### Calculated mean nearest-neighbour distance and density for crystals of three elements

For 11 crystals of three elements, we calculated the mean nearest-neighbour distance and density with r2SCAN, using GPAW 26.7.0. The results are collected in the following table.

```
crystal      structure  mean nearest-neighbour distance (Å)  density (g/cm³)
LiAl2Cu        Heusler                               2.5962             3.83
K2PtBr4         P4/mmm                               2.7238             4.17
In2BP3           I-4m2                               2.3172             4.52
MgAgP           P4/nmm                               2.6214             5.10
AlIn5As6          Pmm2                               2.5765             5.32
Zr3Ti2N5          C2/m                               2.1734             6.57
SnPb5Se6          P2/m                               3.0580             7.77
Hf2SiN4         spinel                               1.9329             9.05
PtMoSi    half-Heusler                               2.5528            10.34
InHgPt            P3m1                               2.7451            12.76
Al2PtIr        Heusler                               2.6315            13.06
```

The mean nearest-neighbour distance does not follow the density in any clear way in this set. The largest mean nearest-neighbour distance in the table belongs to SnPb5Se6, with 3.0580 Å, and the smallest to Hf2SiN4, with 1.9329 Å.